## Point defects in crystals that contain niobium: calculated density of states near the Fermi level and distance to the site's neighbours

For 6 point defects in crystals that contain niobium we collect here the density of states near the Fermi level and distance to the site's neighbours, obtained from calculations with rSCAN in VASP.

| crystal | crystal structure | defect | DOS within 0.4 eV of the Fermi level (states/eV per atom) | mean distance to neighbours (Å) |
|---|---|---|---|---|
| NbSi2C3 | P3m1 | 16.7% B | 0.22 | 2.077 |
| TaNbC2 | R-3m | Zr-doped, cell of 28 atoms | 0.31 | 2.283 |
| NbMoSi2Ge2 | Pm | 25% In | 0.46 | 2.895 |
| TiTaNbN3 | P-6m2 | 16.7% Bi | 0.34 | 2.391 |
| ZrNb2 | cubic Laves | 25% Hf | 1.58 | 3.269 |
| Hf4Nb2CN5 | P-3m1 | 20% O | 0.28 | 2.288 |

On the whole, the density of states near the Fermi level is higher in crystals whose distance to the site's neighbours is larger, although not in every case. One exception is Hf4Nb2CN5 with 20% O: its distance to the site's neighbours of 2.288 Å is larger than that of Zr-doped TaNbC2 (2.283 Å), but its density of states near the Fermi level, 0.28 states/eV per atom, is lower than the 0.31 states/eV per atom of Zr-doped TaNbC2.

A useful split is between the 3 crystals that contain carbon and the others. The mean density of states near the Fermi level is 0.27 states/eV per atom for the former and 0.79 states/eV per atom for the latter. The density of states near the Fermi level is highest for ZrNb2 with 25% Hf (1.58 states/eV per atom) and lowest for NbSi2C3 with 16.7% B (0.22 states/eV per atom).